Below are 17 crystals that contain tin with their minimum direct gaps. We computed them with r2SCAN, using the unnamed code. The structures were relaxed beforehand with rVV10. The mean atomic mass is not a calculated result. It follows from the formula.

```
crystal      structure  minimum direct gap (eV)  mean atomic mass (u)
GeSnSb4Se8        C2/m                      0.2                 93.58
Sn2SeS            Amm2                      0.8                 87.11
GeSnSb4Se8        R-3m                      0.2                 93.58
CdSn3O4           P4mm                      1.5                 66.57
ScGeSnSbSe5       P3m1                      0.8                 83.66
ZnSnTeSe           R3m                      0.4                 97.67
HfGe3Sn2O9        P4mm                      2.5                 51.85
SnPbTeSe           R3m                      0.5                133.12
CdSn5O6           Cmm2                      1.0                 66.83
Pt3SnSe4S4        P2/m                      0.8                 95.67
GeSnTeSe            Pm                      0.6                 99.48
MoSnS4           P-6m2                      1.1                 57.15
MgCd3Sn2O6        P4mm                      0.8                 57.91
Ge4Sn4TeSe7         Pm                      0.9                 90.36
SnSb2Te4          R-3m                      0.3                124.66
GeSnSb4Te8        C2/m                      0.3                121.37
GeSnSb4S8         C2/m                      0.5                 66.78
```

The minimum direct gap follows no single direction down the group. The values are GeSnSb4S8 0.5 eV, GeSnSb4Se8 (C2/m) 0.2 eV, GeSnSb4Te8 0.3 eV. In most cases, the crystal with the higher mean atomic mass has the smaller minimum direct gap.

The trend fails for SnPbTeSe and GeSnSb4Se8 (C2/m). SnPbTeSe has the higher mean atomic mass of the two, 133.12 u against 93.58 u. Still, its minimum direct gap is larger, at 0.5 eV against 0.2 eV. A further case is Pt3SnSe4S4 against GeSnSb4S8. With 95.67 u, Pt3SnSe4S4's mean atomic mass is higher than the 66.78 u of GeSnSb4S8. Even so, Pt3SnSe4S4's minimum direct gap of 0.8 eV is larger than the 0.5 eV of GeSnSb4S8. The mean atomic mass of CdSn3O4 is 66.57 u, close to the 66.78 u of GeSnSb4S8. Yet the minimum direct gap is 1.5 eV for CdSn3O4 and 0.5 eV for GeSnSb4S8. For the 4 crystals that contain oxygen, the minimum direct gap averages 1.4 eV. The remaining crystals average 0.6 eV.